### Table of net spin moment per atom, volume per atom and degree of spin polarisation near the Fermi level for crystals of space group I-4m2

For each of the 6 crystals of space group I-4m2 below, the net spin moment per atom, volume per atom and degree of spin polarisation near the Fermi level were calculated with PBE, using Quantum ESPRESSO.

| crystal | net moment per atom (μB) | volume per atom (Å³) | degree of spin polarisation (%) |
|---|---|---|---|
| NbVO4 | 0.3 | 12.38 | 88.7 |
| CaFeCoBi2 | 0.9 | 23.01 | 58.0 |
| MnFePt2 | 0.1 | 14.38 | 52.5 |
| MnFePd2 | 0.2 | 14.34 | 44.2 |
| CsFeMoP2 | 0.6 | 23.18 | 43.9 |
| BaMnIrAs2 | 0.5 | 21.56 | 14.5 |

CsFeMoP2 has the largest volume per atom in the table, at 23.18 Å³, while NbVO4 has the smallest, at 12.38 Å³. Crystals with a larger volume per atom generally have a larger net spin moment per atom as well, though not without exception. MnFePt2 does not follow this pattern: its volume per atom is larger than that of NbVO4 (14.38 Å³ against 12.38 Å³), yet its net spin moment per atom is smaller (0.1 μB against 0.3 μB). Whether each of these crystals can actually be made is not settled by such calculations. Some are known only on paper.